Comparing crystals that contain oxygen by maximum zone-centre phonon frequency without LO shift and band gap

None of the numbers below were measured. The maximum zone-centre phonon frequency without LO shift and band gap of these 14 crystals that contain oxygen were calculated with PBE+D3(BJ) in VASP 6.6.1.

| crystal | max. phonon at Γ, no LO shift (cm⁻¹) | band gap (eV) |
|---|---|---|
| MoSnTeO8 (P3m1) | 983.96 | 1.5 |
| ZrRe2O8 (P-3m1) | 963.52 | 0.0 |
| ZnAl2SnO6 (P-3m1) | 851.36 | 0.0 |
| GeSnO4 (Cmmm) | 776.81 | 0.7 |
| LaAlO3 (P3m1) | 717.90 | 2.3 |
| AlIO (Pmmn) | 706.98 | 2.2 |
| ZnSn2O3 (P4/nmm) | 576.99 | 0.0 |
| ZnO (P4_2/mnm) | 563.98 | 0.8 |
| SrZrI2O2 (P4mm) | 489.64 | 1.1 |
| LiLaO2 (P4/mmm) | 465.66 | 1.0 |
| YBiTeO2 (I4mm) | 462.96 | 0.9 |
| GaInO2 (P-6m2) | 461.07 | 0.0 |
| LaBiI2O2 (P4mm) | 436.42 | 1.6 |
| Ca2O (R-3m) | 284.54 | 0.0 |

Whatever the band gap, the maximum zone-centre phonon frequency without LO shift seems to go its own way in this table. Split the table in two. The 3 crystals that contain iodine average 1.6 eV in band gap, the others 0.7 eV.